### Worked example on crystals that contain bismuth: bulk modulus, Debye temperature and Young's modulus

The values in the table were not taken from experiment but calculated with PW91 in SIESTA: they gave the bulk modulus, Debye temperature and Young's modulus of 6 crystals that contain bismuth.

```
crystal     structure  bulk modulus (GPa)  elastic Debye temperature (K)  Young's modulus (GPa)
TaNbBi2          Imm2                 113                          219.1                    115
AlIn3BiAs3       Amm2                  46                          212.9                     57
AlInBi2          Amm2                  43                          176.8                     55
NaBiTe2          R-3m                  31                          172.3                     43
TlBiTe2          R-3m                  30                          151.0                     44
KBiTe2           R-3m                  29                          161.8                     38
```

Reading down the column, we found the highest Debye temperature for TaNbBi2 (219.1 K) and the lowest Debye temperature for TlBiTe2 (151.0 K). When the crystals were compared by bulk modulus and by Debye temperature, a higher bulk modulus was mostly matched by a higher Debye temperature. Comparing TlBiTe2 with KBiTe2 gave a counterexample. The bulk modulus of TlBiTe2, 30 GPa, was higher than that of KBiTe2, 29 GPa, whereas its Debye temperature, 151.0 K, was lower than the 161.8 K found for KBiTe2.